### Calculated mean nearest-neighbour distance, band gap and density for crystals that contain sulfur

Below are the mean nearest-neighbour distance, band gap and density of 10 crystals that contain sulfur. All values were calculated with HSE06+D3 using VASP.

```
crystal      structure  mean nearest-neighbour distance (Å)  band gap (eV)  density (g/cm³)
H4CSN2            Pnma                                 1.14            4.6             1.45
H2C4SN          P2_1/c                                 1.26            3.9             1.65
PtSn3S8          P-3m1                                 2.45            2.4             5.05
H2C7S6             P-1                                 1.43            2.1             1.91
InBiS3             R3m                                 2.65            1.9             5.73
AsH2C8SF3          P-1                                 1.34            1.8             2.23
Bi6Te3Se4S2        P-1                                 2.86            1.5             7.34
ZrTiS6              Pm                                 2.27            1.4             3.47
HfTiS4            C2/m                                 2.44            1.1             4.67
Bi4TeSe3S2          Cm                                 2.87            0.8             7.24
```

At the top end of the mean nearest-neighbour distance column is Bi4TeSe3S2 (2.87 Å), and at the bottom end is H4CSN2 (1.14 Å). Where the mean nearest-neighbour distance is larger, the density is usually higher too. A case that breaks the pattern is H2C7S6 next to AsH2C8SF3. Its mean nearest-neighbour distance is larger, 1.43 Å compared with 1.34 Å, and still its density is lower, 1.91 g/cm³ compared with 2.23 g/cm³.